Calculated values of volume per atom, density of states near the Fermi level and lattice parameter c for 15 crystals of space group Pmn2_1 follow. Method: LDA. Program: VASP.

```
crystal,volume per atom (Å³),DOS within 0.2 eV of the Fermi level (states/eV per atom),c (Å)
Pd2GeSn,17.004,0.23,6.2534
PtIrGe2,15.497,0.15,6.1583
InAu2As,19.398,0.35,6.0235
PdPtSiGe,15.194,0.25,6.0153
CoPtSiGe,13.612,0.21,5.9441
NiIrSiGe,13.572,0.18,5.9035
NiPtSi2,13.268,0.27,5.7413
Ce2SiGe,22.376,2.93,5.6819
ZrTiSn2,20.645,0.38,5.5266
BaZrGe2,23.086,0.61,5.4947
ZrNiGe2,15.611,0.41,5.4143
TaSO,14.934,0.53,5.1708
ZrVSi2,14.807,0.66,5.0325
HfVSi2,14.492,0.64,4.9885
FeHO2,6.642,0.50,4.6460
```

The density of states near the Fermi level is highest for Ce2SiGe and lowest for PtIrGe2, at 2.93 states/eV per atom and 0.15 states/eV per atom. As a rule, the lattice parameter c is smaller where the density of states near the Fermi level is higher. Ce2SiGe and FeHO2 run against the tendency. Ce2SiGe has the higher density of states near the Fermi level, 2.93 states/eV per atom against 0.50 states/eV per atom, yet the larger lattice parameter c, 5.6819 Å against 4.6460 Å.